For 7 crystals that contain phosphorus, the table gives the density of states near the Fermi level, volume per atom and density that the unnamed code yields at the r2SCAN+D3(BJ)-ATM level.

```
crystal          DOS within 0.2 eV of the Fermi level (states/eV per atom)  volume per atom (Å³)  density (g/cm³)
MoP (WC type)                                                        0.368                  14.3             7.38
TaWMo2P4 (Pmm2)                                                      0.417                  14.6             9.65
Nb2AsP (Imm2)                                                        0.157                  16.6             7.30
ThP (CsCl type)                                                      0.725                  22.2             9.82
Ga2SbP (R3m)                                                         0.015                  24.1             5.03
CdSnAsP (R3m)                                                        0.053                  26.8             5.22
Ga3Bi2P (Imm2)                                                       0.030                  27.2             6.71
```

Crystals with a higher density of states near the Fermi level mostly have a higher density as well. CdSnAsP and Ga3Bi2P run against this tendency: CdSnAsP has the higher density of states near the Fermi level of the two (0.053 states/eV per atom against 0.030 states/eV per atom), yet its density, 5.22 g/cm³, is lower than that of Ga3Bi2P, 6.71 g/cm³. The table places ThP at the top in density of states near the Fermi level, with 0.725 states/eV per atom, and Ga2SbP at the bottom, with 0.015 states/eV per atom.